### Volume per atom, density of states near the Fermi level and density for crystals that contain hafnium

Listed: volume per atom, density of states near the Fermi level and density of 10 crystals that contain hafnium. All values were calculated with PBE in CP2K.

```
crystal       structure  volume per atom (Å³)  DOS within 0.2 eV of the Fermi level (states/eV per atom)  density (g/cm³)
HfTiC               R3m                  14.8                                                      0.619            8.889
ZrHf2MoSi4         Pmmm                  17.0                                                      0.565            8.037
Hf2TiNb2N5         Immm                  10.9                                                      0.444           10.083
HfNiSi2            Pmma                  15.1                                                      0.428            8.045
Zr2HfNb2N5          R3m                  11.4                                                      0.352            8.949
Hf4RuN5          I4/mmm                  11.3                                                      0.334           12.989
HfSi2              Fddd                  16.1                                                      0.304            8.046
HfNbV2N4          P-6m2                  10.0                                                      0.285            8.933
Ba2Hf2Te3Se3      P-6m2                  32.8                                                      0.230            6.335
Hf2TaC2N          P-3m1                  11.7                                                      0.229           13.678
```

The density of states near the Fermi level of HfTiC, 0.619 states/eV per atom, is the highest density of states near the Fermi level in the table. At the other end stands Hf2TaC2N with 0.229 states/eV per atom. The density of states near the Fermi level is of no clear help in judging the density for these crystals.